This table gathers calculated values of density and volume per atom for 12 crystals that contain tungsten. The calculations used PET-OMAD-S and were run in UPET. The mean atomic mass is set by the formula, not by the calculations.

```
crystal,structure,mean atomic mass (u),density (g/cm³),volume per atom (Å³)
TiAlWMo,F-43m,88.7,9.6,15.278
W2Mo3,R-3m,131.1,13.7,15.914
Cr2WMoN4,P3m1,55.0,10.2,8.927
Nb3WMo3,R3m,107.2,10.6,16.747
W4Mo3,Fmm2,146.2,15.6,15.554
VW3Si4,Pmm2,89.4,10.4,14.210
W3Mo4,R3m,133.6,14.3,15.496
WBi2O6,Aea2,77.5,9.4,13.764
TaWMo3N5,P3m1,72.3,11.9,10.097
TiAlW2,P4/mmm,110.6,11.9,15.386
Ru6WMo,P-6m2,110.8,13.3,13.812
Ti3WN4,P-3m1,47.9,8.3,9.597
```

In this set, the density spans 8.3 g/cm³ (Ti3WN4) to 15.6 g/cm³ (W4Mo3). The mean atomic mass and the density broadly rise together: where the mean atomic mass is higher, the density is mostly higher.

An exception appears for VW3Si4 and TaWMo3N5, where VW3Si4 has the higher mean atomic mass (89.4 u against 72.3 u) but a lower density (10.4 g/cm³ against 11.9 g/cm³). VW3Si4 has heavier atoms than TaWMo3N5, yet it is less dense. The reason is the volume per atom, 14.210 Å³ for VW3Si4 against 10.097 Å³ for TaWMo3N5. On average, the density is 12.4 g/cm³ for the 8 crystals that contain molybdenum and 10.0 g/cm³ for the others.